**Mean nearest-neighbour distance, formation energy and density of crystals of four elements**

For 7 crystals of four elements, we calculated the mean nearest-neighbour distance, formation energy and density with rVV10 in the unnamed code, and the results are collected in the table below. The column of mean atomic masses follows from the composition alone and required no calculation.

```
crystal       structure  mean nearest-neighbour distance (Å)  formation energy (eV/atom)  mean atomic mass (u)  density (g/cm³)
Bi4Sb2Te8S         C2/m                                 3.09                      -0.216                142.15            6.861
GaHgSeS           P-6m2                                 2.51                      -0.229                 95.34            5.706
Ge6Sn2Te3Se5         Pm                                 2.71                      -0.234                 90.68            5.408
TiPt3Se4S4         P2/m                                 2.51                      -0.553                 89.77            7.127
WSnSe2S2           P3m1                                 2.59                      -0.308                 87.44            6.496
ZnHgSn2O4        P4/nmm                                 2.17                      -1.031                 70.92            7.125
MgHfGe2O5          P3m1                                 2.05                      -2.106                 47.56            5.150
```

Bi4Sb2Te8S shows the highest formation energy in the set, -0.216 eV/atom, and MgHfGe2O5 the lowest, -2.106 eV/atom. With few exceptions, the formation energy is higher where the mean atomic mass is higher.

Exceptions do occur. TiPt3Se4S4 has a higher mean atomic mass than WSnSe2S2 (89.77 u against 87.44 u), yet its formation energy is lower (-0.553 eV/atom against -0.308 eV/atom). A mean formation energy of -0.327 eV/atom is found for the 4 crystals that contain sulfur, and one of -1.124 eV/atom for all others.